In the table, 17 crystals that contain oxygen are given with their minimum direct gap, density and mean nearest-neighbour distance, which were obtained from MS1 calculations in VASP. The mean atomic mass is derived from the formula of each crystal rather than calculated.

```
crystal    structure  mean atomic mass (u)  minimum direct gap (eV)  density (g/cm³)  mean nearest-neighbour distance (Å)
Sc2Ge2O7        C2/m                 31.56                      5.0            4.139                               1.8085
La2O3          P-3m1                 65.16                      4.4            6.588                               2.4336
Ba2SnO4       I4/mmm                 65.34                      3.5            6.532                               2.2398
SiO2            Pa-3                 20.03                      5.1            4.510                               1.8211
GeSn3O8         Pmmm                 46.40                      1.2            6.638                               2.0021
Ca2ZrO4       I4/mmm                 33.63                      3.9            3.824                               2.1057
GeO2            Pa-3                 34.88                      1.5            6.652                               1.9244
LaAlO3          R-3c                 42.78                      4.6            6.478                               2.0244
ZrPb2O4       I4/mmm                 81.37                      2.1            8.532                               2.1671
SnO2            Pa-3                 50.24                      1.4            7.445                               2.0922
Ba2ZrO4       I4/mmm                 61.41                      3.7            5.982                               2.2571
LaCuO2          R-3m                 58.61                      2.9            5.359                               1.9706
SrBi2O6        P-31m                 66.84                      1.8            6.742                               2.1821
ZrO2        P4_2/nmc                 41.07                      4.7            5.954                               2.0673
GeO2          rutile                 34.88                      2.2            6.178                               1.8765
BaSrSb2O6         Cm                 56.45                      1.8            6.241                               2.1629
ZrWMoO8           Cm                 45.36                      3.2            4.434                               1.8029
```

The mean nearest-neighbour distance of La2O3, 2.4336 Å, is the largest value in the table. At the other end, 1.8029 Å is obtained for ZrWMoO8. Crystals with a higher mean atomic mass tend to have a larger mean nearest-neighbour distance as well. An exception is found for LaCuO2 and Ca2ZrO4: the mean atomic mass of LaCuO2 is higher (58.61 u against 33.63 u), yet its mean nearest-neighbour distance is smaller (1.9706 Å against 2.1057 Å).